Density of states near the Fermi level, Fermi velocity, density and mean nearest-neighbour distance of crystals that contain germanium

For 7 crystals that contain germanium, the table gives the density of states near the Fermi level, Fermi velocity, density and mean nearest-neighbour distance as calculated with PBE in GPAW.

| crystal | structure | DOS within 0.2 eV of the Fermi level (states/eV per atom) | mean Fermi velocity (×10⁵ m/s) | density (g/cm³) | mean nearest-neighbour distance (Å) |
|---|---|---|---|---|---|
| SiGe2 | I4/mmm | 0.437 | 11.2 | 5.1 | 2.7245 |
| GaGe | I-4m2 | 0.472 | 10.8 | 6.1 | 2.6831 |
| MgSiGe | R3m | 0.273 | 7.7 | 3.4 | 2.6124 |
| NbGe2B | R3m | 0.335 | 6.5 | 6.6 | 2.3959 |
| FeGe | NiAs type | 0.507 | 3.3 | 7.8 | 2.4514 |
| Ta2GeC | P-4m2 | 0.641 | 3.1 | 9.7 | 2.1960 |
| VFeCoGe | F-43m | 0.501 | 1.9 | 8.3 | 2.4946 |

Crystals with a higher density of states near the Fermi level tend to have a higher density as well, although the trend is not strict. SiGe2 departs from this trend: its density of states near the Fermi level is higher than that of NbGe2B (0.437 states/eV per atom against 0.335 states/eV per atom), yet its density is lower (5.1 g/cm³ against 6.6 g/cm³). The density ranges from 3.4 g/cm³ for MgSiGe to 9.7 g/cm³ for Ta2GeC.